# Computed values for crystals that contain nickel: product of resistivity and mean free path, formation energy and volume per atom

The table below gives the product of resistivity and mean free path, formation energy and volume per atom of 12 crystals that contain nickel, calculated with PBEsol in VASP. The mean atomic mass requires no calculation, being determined by the formula.

```json
[
  {"crystal": "TiCoNiCu (P4mm)", "resistivity × mean free path (×10⁻¹⁶ Ω m²)": 21.3, "formation energy (eV/atom)": -0.1396, "volume per atom (Å³)": 11.81, "mean atomic mass (u)": 57.26},
  {"crystal": "LaNiC2 (Amm2)", "resistivity × mean free path (×10⁻¹⁶ Ω m²)": 15.5, "formation energy (eV/atom)": -0.3030, "volume per atom (Å³)": 13.49, "mean atomic mass (u)": 55.41},
  {"crystal": "Mg2Ni3B (R-3m)", "resistivity × mean free path (×10⁻¹⁶ Ω m²)": 12.5, "formation energy (eV/atom)": -0.2286, "volume per atom (Å³)": 11.44, "mean atomic mass (u)": 39.25},
  {"crystal": "Al3CoNiCu (P3m1)", "resistivity × mean free path (×10⁻¹⁶ Ω m²)": 11.9, "formation energy (eV/atom)": -0.5023, "volume per atom (Å³)": 11.94, "mean atomic mass (u)": 43.69},
  {"crystal": "Al3NiCu2 (P4/mmm)", "resistivity × mean free path (×10⁻¹⁶ Ω m²)": 11.7, "formation energy (eV/atom)": -0.3649, "volume per atom (Å³)": 12.47, "mean atomic mass (u)": 44.46},
  {"crystal": "Al3Ni (R-3m)", "resistivity × mean free path (×10⁻¹⁶ Ω m²)": 11.3, "formation energy (eV/atom)": -0.2385, "volume per atom (Å³)": 14.20, "mean atomic mass (u)": 34.91},
  {"crystal": "InNi3PdBi (P3m1)", "resistivity × mean free path (×10⁻¹⁶ Ω m²)": 10.4, "formation energy (eV/atom)": -0.0680, "volume per atom (Å³)": 14.77, "mean atomic mass (u)": 101.05},
  {"crystal": "Ni2SnBi (P-6m2)", "resistivity × mean free path (×10⁻¹⁶ Ω m²)": 9.8, "formation energy (eV/atom)": -0.1830, "volume per atom (Å³)": 17.71, "mean atomic mass (u)": 111.27},
  {"crystal": "InNiPd (P4/nmm)", "resistivity × mean free path (×10⁻¹⁶ Ω m²)": 9.8, "formation energy (eV/atom)": -0.2119, "volume per atom (Å³)": 15.64, "mean atomic mass (u)": 93.31},
  {"crystal": "ZnNiSb (half-Heusler)", "resistivity × mean free path (×10⁻¹⁶ Ω m²)": 9.8, "formation energy (eV/atom)": -0.2488, "volume per atom (Å³)": 16.73, "mean atomic mass (u)": 81.94},
  {"crystal": "InNiAuSn (P3m1)", "resistivity × mean free path (×10⁻¹⁶ Ω m²)": 9.1, "formation energy (eV/atom)": -0.2404, "volume per atom (Å³)": 19.20, "mean atomic mass (u)": 122.30},
  {"crystal": "MnInNi2 (Heusler)", "resistivity × mean free path (×10⁻¹⁶ Ω m²)": 7.8, "formation energy (eV/atom)": -0.0845, "volume per atom (Å³)": 13.23, "mean atomic mass (u)": 71.79}
]
```

The values of product of resistivity and mean free path span the interval between MnInNi2, with 7.8 ×10⁻¹⁶ Ω m², and TiCoNiCu, with 21.3 ×10⁻¹⁶ Ω m². The products of resistivity and mean free path and volumes per atom broadly run in opposite directions: crystals with a larger product of resistivity and mean free path mostly show a smaller volume per atom. The tendency does not hold for InNi3PdBi and MnInNi2. Here the crystal with the larger product of resistivity and mean free path, InNi3PdBi (10.4 ×10⁻¹⁶ Ω m² against 7.8 ×10⁻¹⁶ Ω m²), has the larger volume per atom (14.77 Å³ against 13.23 Å³).